# Calculated density and elastic constant C44 of crystals of two elements

Each row of the table is one of 18 crystals of two elements. The columns give the density and elastic constant C44 from rVV10 calculations. VASP was used for all of them.

```
crystal	structure	density (g/cm³)	C44 (GPa)
MoSe2	R3m	6.58	14.21
NiSi2	fluorite	4.64	63.91
MoS2	P6_3/mmc	4.79	14.04
MoSe2	P6_3/mmc	6.56	13.81
CoCl2	R-3m	3.47	4.57
PtSe2	CdI2 type	8.92	26.37
WTe2	P6_3/mmc	9.06	16.25
HfO2	I4_1/amd	8.13	27.95
CdCl2	R-3m	4.01	7.87
PdSe2	Pa-3	6.87	22.49
PdTe2	Pa-3	7.70	22.07
WS2	P6_3/mmc	7.37	14.58
HfC	rock salt	12.36	166.80
WSe2	P6_3/mmc	8.79	14.32
BP	P6_3/mmc	2.10	6.09
BN	R3m	2.29	5.02
GeO	P4/nmm	4.90	20.44
CdI2	R-3m	5.51	6.40
```

Crystals with a higher density mostly have a higher elastic constant C44 as well. This is a tendency, not a strict rule. Compare WSe2 with NiSi2. The density of WSe2 is higher, 8.79 g/cm³ against 4.64 g/cm³. But the elastic constant C44 of WSe2 is lower, 14.32 GPa against 63.91 GPa. The series WS2 14.58 GPa, WSe2 14.32 GPa, WTe2 16.25 GPa replaces one element by the next one down its group. The elastic constant C44 shows no steady trend along it. The highest elastic constant C44 in the table is that of HfC. The lowest is that of CoCl2.